## Computed birefringence, static permittivity, refractive index and lattice parameter a of crystals of space group I-4

The values of birefringence, static permittivity, refractive index and lattice parameter a shown here for 6 crystals of space group I-4 come from r2SCAN+D3(BJ) calculations carried out in the unnamed code. It should be kept in mind that this sort of calculation does not establish whether the crystals can be made, and some are purely hypothetical.

\begin{tabular}{lrrrr}
\hline
crystal & birefringence, extraordinary less ordinary index & static relative permittivity & long-wavelength refractive index & a (Å) \\
\hline
Mg2SiGeN4 & 0.07 & 8 & 2.099 & 4.624 \\
Cd2SiGeN4 & -0.05 & 11 & 2.375 & 4.847 \\
Ca2SiGeN4 & -0.06 & 14 & 2.217 & 5.320 \\
Sr2SiGeN4 & -0.09 & 14 & 2.232 & 5.526 \\
Ba2SiGeN4 & -0.10 & 19 & 2.379 & 5.666 \\
YScV2O8 & -0.12 & 20 & 2.253 & 4.928 \\
\hline
\end{tabular}

The lattice parameter a and the birefringence run roughly against each other in this table, in that a larger lattice parameter a usually comes with a lower birefringence. Comparing Sr2SiGeN4 and YScV2O8 shows an exception. The lattice parameter a is larger for Sr2SiGeN4 (5.526 Å) than for YScV2O8 (4.928 Å). The birefringence, however, is higher for Sr2SiGeN4 (-0.09) than for YScV2O8 (-0.12). The lattice parameter a ranges from 4.624 Å for Mg2SiGeN4 up to 5.666 Å for Ba2SiGeN4.